## Maximum gap near the Fermi level and change in volume per atom of point defects in crystals that contain yttrium

For 6 point defects in crystals that contain yttrium, we calculated the maximum gap near the Fermi level and change in volume per atom with r2SCAN+D3(BJ) in the unnamed plane-wave code, and the results are gathered in the table below.

\begin{tabular}{lrrrr}
\hline
crystal & crystal structure & defect & max. gap near the Fermi level (eV) & change in volume (\%) \\
\hline
LuYO2F2 & R3m & S-doped, cell of 24 atoms & 4.85 & 7.160 \\
Y3Sc4N7 & R3m & Zr-doped, cell of 42 atoms & 0.35 & -1.108 \\
YTaO4 & P2/c & 12.5\% Se & 3.38 & 17.534 \\
YSc3AlN5 & R3m & O-doped, cell of 30 atoms & 0.52 & -0.539 \\
YSc2InN4 & I-4m2 & Ge-doped, −0.75\% biaxial strain in the (001) plane, cell of 40 atoms & 0.84 & 0.005 \\
Y2O3 & P-3m1 & Ba-doped, cell of 45 atoms & 4.64 & 2.659 \\
\hline
\end{tabular}

- Among these crystals, S-doped LuYO2F2 has the largest maximum gap near the Fermi level, at 4.85 eV, and Zr-doped Y3Sc4N7 the smallest maximum gap near the Fermi level, at 0.35 eV.
- There is a general tendency for the maximum gap near the Fermi level to be larger in crystals whose change in volume per atom is larger.
- Not every pair follows this. Although YTaO4 with 12.5% Se has a larger change in volume per atom than S-doped LuYO2F2 (17.534 % against 7.160 %), its maximum gap near the Fermi level is smaller (3.38 eV against 4.85 eV).
- For the 3 crystals that contain oxygen, the mean maximum gap near the Fermi level comes to 4.29 eV. The remaining crystals average 0.57 eV.